**Calculated values of maximum atomic spin moment, volume per atom and formation energy: crystals that contain chromium**

This entry collects maximum atomic spin moment, volume per atom and formation energy for 7 crystals that contain chromium. The values come from PBE calculations carried out in VASP 6.6.1. The mean atomic mass column is derived from the formula, not from the calculations.

| crystal | max. spin moment of an atom (μB) | mean atomic mass (u) | volume per atom (Å³) | formation energy (eV/atom) |
|---|---|---|---|---|
| CrInO3 (Pna2_1) | 2.81 | 42.96 | 10.9 | −1.718 |
| Na6CrAs4 (P6_3mc) | 0.00 | 44.51 | 24.8 | −0.353 |
| CrFe2P12 (P2_1/c) | 1.76 | 35.69 | 14.9 | −0.338 |
| Hf5CrSb9 (P4/n) | 3.18 | 136.02 | 23.5 | −0.334 |
| Y2CrNi5 (R3m) | 2.76 | 65.41 | 14.9 | −0.262 |
| LuCr2Co2B (Cmm2) | 0.08 | 67.94 | 12.4 | −0.169 |
| Cr2BiP (P-6m2) | 2.88 | 85.99 | 18.3 | 0.072 |

The highest formation energy here belongs to Cr2BiP (0.072 eV/atom), and the lowest to CrInO3 (−1.718 eV/atom). Crystals with a higher mean atomic mass generally have a higher formation energy as well, though not without exception. Hf5CrSb9 and LuCr2Co2B run against this trend. The mean atomic mass of Hf5CrSb9 is higher (136.02 u versus 67.94 u), while its formation energy is lower (−0.334 eV/atom versus −0.169 eV/atom).